Computed Fermi velocity, density and formation energy in crystals that contain phosphorus

I ran PBEsol calculations in VASP 6.6.1 for 6 crystals that contain phosphorus. The table gives the resulting Fermi velocity, density and formation energy for each of them.

| crystal | structure | mean Fermi velocity (×10⁵ m/s) | density (g/cm³) | formation energy (eV/atom) |
|---|---|---|---|---|
| BaTiPCl | R3m | 1.602 | 4.6 | -1.1775 |
| Zr2PC | R-3m | 6.233 | 6.1 | -1.1611 |
| TiNbPC | R3m | 3.387 | 5.9 | -0.8911 |
| CaGeP2 | P3m1 | 1.953 | 2.8 | -0.1921 |
| SrGeP2 | P3m1 | 1.903 | 3.3 | -0.1051 |
| InTlP2 | P4/mmm | 8.413 | 7.0 | 0.1951 |

I see a tendency for density and Fermi velocity to go up together, with some exceptions. Not every pair fits. The Fermi velocity of BaTiPCl is lower than that of CaGeP2 (1.602 ×10⁵ m/s against 1.953 ×10⁵ m/s), although the density of BaTiPCl is higher (4.6 g/cm³ against 2.8 g/cm³). Of all entries, InTlP2 has the highest density, at 7.0 g/cm³, and CaGeP2 the lowest, at 2.8 g/cm³.